## Change in volume per atom and density of states near the Fermi level in point defects in crystals that contain copper, computed values

This table holds the change in volume per atom and density of states near the Fermi level of 12 point defects in crystals that contain copper. The numbers come from PBEsol calculations run in VASP.

| crystal | crystal structure | defect | change in volume (%) | DOS within 0.4 eV of the Fermi level (states/eV per atom) |
|---|---|---|---|---|
| CuAg5Sn2 | P2_1/m | 25% Bi | 2.41 | 0.257 |
| ZrCuSiAs | P4/nmm | 25% Ga | 0.54 | 0.213 |
| Cu3Se2 | P-42_1m | Zn-doped, cell of 30 atoms | 0.91 | 0.534 |
| Mg3CuO4 | Pm-3m | Ga-doped, cell of 32 atoms | 1.08 | 0.144 |
| CoNiCu2 | I-4m2 | 12.5% Fe | 0.35 | 1.066 |
| CuBiTeO | P4/nmm | 25% N | 2.52 | 0.223 |
| Al4CuIr | I422 | Cd-doped, cell of 24 atoms | 1.40 | 0.407 |
| MgAl2Cu | Cmcm | 25% Au | 2.58 | 0.276 |
| CuO | P4_2/mmc | As-doped, cell of 32 atoms | 4.27 | 0.500 |
| Mn3CuAs2 | P4mm | 12.5% P | −1.32 | 0.627 |
| Cu3Ag2Se4 | P-43m | Ca-doped, cell of 36 atoms | 1.77 | 0.638 |
| CuSnPF | P4/mmm | 25% Ag | 1.62 | 0.162 |

In this table, change in volume per atom and density of states near the Fermi level show no clear relation.